Below: maximum gap near the Fermi level and maximum shift of a host atom for 11 copper interstitials, as calculated with PBEsol in the unnamed plane-wave code.

```
crystal        crystal structure                             defect  max. gap near the Fermi level (eV)  max. shift of a host atom (Å)
MgZnCd2S4                     Pm  Cu interstitial, cell of 33 atoms                                1.26                           0.20
ScNbPb2O6                   Amm2  Cu interstitial, cell of 31 atoms                                0.92                           0.80
ScInO3                       R3c  Cu interstitial, cell of 41 atoms                                1.33                           0.29
Na4SnO4                      P-1  Cu interstitial, cell of 37 atoms                                1.33                           1.26
Ba2ZrTiO6                   P4mm  Cu interstitial, cell of 31 atoms                                1.58                           0.48
ZnCdTe2                       Cm  Cu interstitial, cell of 33 atoms                                0.74                           0.15
Al5Ga2InAs2P6                 P1  Cu interstitial, cell of 33 atoms                                0.59                           0.13
Al4Ga3AsP6                   R3m  Cu interstitial, cell of 57 atoms                                0.64                           0.07
CsAg2I3                     Cmcm  Cu interstitial, cell of 25 atoms                                1.33                           1.44
Tl2SiF6                    Fm-3m  Cu interstitial, cell of 37 atoms                                1.57                           0.46
Pb3TeSeS                    P3m1  Cu interstitial, cell of 25 atoms                                0.33                           0.19
```

Crystals with a larger maximum gap near the Fermi level mostly had a larger maximum shift of a host atom as well. Against this tendency, the maximum shift of a host atom of the Cu interstitial in ScInO3 (0.29 Å) was smaller than that of the Cu interstitial in ScNbPb2O6 (0.80 Å), even though the Cu interstitial in ScInO3 had the larger maximum gap near the Fermi level (1.33 eV against 0.92 eV).